# Band gap and effective electron mass in a set of crystals of space group I-4

This table reports calculated band gap and effective electron mass for 10 crystals of space group I-4. The calculations were made with PBE in VASP 6.6.1.

\begin{tabular}{lrr}
\hline
crystal & band gap (eV) & electron mass (mₑ) \\
\hline
AlGaCu2Se4 & 0.4 & 0.1 \\
HfSnS4 & 1.5 & 0.6 \\
HfGe5N8 & 1.2 & 0.2 \\
BaHfSnPbO6 & 3.3 & 0.4 \\
InPS4 & 2.4 & 0.4 \\
ScTaGe2O8 & 3.4 & 1.1 \\
Li2AlBS4 & 3.1 & 0.5 \\
BaSrSnPbO6 & 0.5 & 0.3 \\
YScTa2O8 & 3.8 & 2.8 \\
ScHf2TaO8 & 3.7 & 1.8 \\
\hline
\end{tabular}

Of the crystals in the table, YScTa2O8 has the largest effective electron mass (2.8 mₑ) and AlGaCu2Se4 the smallest (0.1 mₑ). The table shows a general trend of larger effective electron masses in crystals with larger band gaps. BaHfSnPbO6 does not fit this tendency: its band gap is larger than that of HfSnS4 (3.3 eV against 1.5 eV), yet its effective electron mass is smaller (0.4 mₑ against 0.6 mₑ). Averaged over the 3 crystals that contain tantalum, the effective electron mass is 1.9 mₑ. For the rest of the table, the mean is 0.4 mₑ.